**Results for tellurium vacancies in crystals that contain tellurium: defect formation energy, maximum gap near the Fermi level and maximum shift of a host atom**

So far I have finished 10 tellurium vacancies in crystals that contain tellurium. The table shows their defect formation energy, maximum gap near the Fermi level and maximum shift of a host atom, all calculated with PBE+D3(BJ) in VASP.

```
crystal       crystal structure                                                defect  defect formation energy (eV)  max. gap near the Fermi level (eV)  max. shift of a host atom (Å)
BiSbTe3                  P2_1/m  Te vacancy (next to 3 Bi and 3 Sb), cell of 29 atoms                         1.890                                0.21                           0.51
Bi5SbTe9                     Cm            Te vacancy (site 2 of 6), cell of 29 atoms                         1.956                                0.32                           0.45
Sb2As2Te3Se3                 Cm            Te vacancy (site 2 of 3), cell of 29 atoms                         1.357                                0.27                           0.31
BiSbTe2Se                   R3m            Te vacancy (site 2 of 4), cell of 29 atoms                         1.705                                0.36                           0.25
ScSb3Te6                    R3m            Te vacancy (site 4 of 6), cell of 29 atoms                         1.471                                0.28                           0.22
Bi2Te2Se                   R-3m                          Te vacancy, cell of 34 atoms                         1.605                                0.39                           0.22
PbBi4Te7                  P-3m1            Te vacancy (site 3 of 4), cell of 35 atoms                         1.853                                0.38                           0.22
Sc2Te3                     R-3m            Te vacancy (3-fold site), cell of 34 atoms                         3.103                                0.28                           0.21
W2TeS3                     P3m1                          Te vacancy, cell of 23 atoms                         1.565                                0.41                           0.12
Rb2Te              antifluorite                          Te vacancy, cell of 23 atoms                         3.596                                1.33                           0.02
```

Broadly, a crystal with a larger maximum shift of a host atom has a smaller maximum gap near the Fermi level in these results. The trend fails for the Te vacancy in BiSbTe2Se and the Te vacancy in Sc2Te3. The Te vacancy in BiSbTe2Se leads in maximum shift of a host atom, 0.25 Å to 0.21 Å, and yet its maximum gap near the Fermi level of 0.36 eV is larger than the 0.28 eV of the Te vacancy in Sc2Te3. The Te vacancy in Rb2Te comes out with the largest maximum gap near the Fermi level in the table, 1.33 eV, while the smallest maximum gap near the Fermi level, 0.21 eV, belongs to the Te vacancy in BiSbTe3. The defects are neutral, and their energies are for atoms exchanged with the pure elements.